## Results for crystals of space group Aem2 that contain sulfur: lattice parameter c, density and lattice parameter b

For 12 crystals of space group Aem2 that contain sulfur, I calculated the lattice parameter c, density and lattice parameter b with PET-OMat-S in UPET, and the results are in the table below.

\begin{tabular}{lrrr}
\hline
crystal & c (Å) & density (g/cm³) & b (Å) \\
\hline
MgCdHg2Te3S & 12.83 & 5.942 & 9.0924 \\
GaAgTeS & 11.78 & 5.211 & 8.4598 \\
LiGaTeS & 11.35 & 3.850 & 8.4011 \\
GaAuTeS & 12.01 & 6.671 & 8.3541 \\
In2CdS4 & 11.28 & 4.116 & 8.1854 \\
Zn4TeSe2S & 11.54 & 4.984 & 8.1764 \\
GaCuTeS & 11.52 & 5.170 & 8.0562 \\
TiZnCu2Se2S2 & 10.96 & 4.591 & 7.9098 \\
ZnIn2S4 & 11.23 & 4.024 & 7.8949 \\
CdCu2SiS4 & 10.81 & 4.105 & 7.7787 \\
Cu2ZnSnS4 & 10.96 & 4.428 & 7.7476 \\
LiGa2CuS4 & 10.76 & 3.550 & 7.6308 \\
\hline
\end{tabular}

- Where the lattice parameter c is larger, the lattice parameter b tends to be larger too.
- Zn4TeSe2S and LiGaTeS go the other way. The lattice parameter c is 11.54 Å for Zn4TeSe2S and 11.35 Å for LiGaTeS, so larger for Zn4TeSe2S, but the lattice parameter b of Zn4TeSe2S is smaller, 8.1764 Å against 8.4011 Å.
- In terms of lattice parameter c, the range runs from 10.76 Å for LiGa2CuS4 up to 12.83 Å for MgCdHg2Te3S.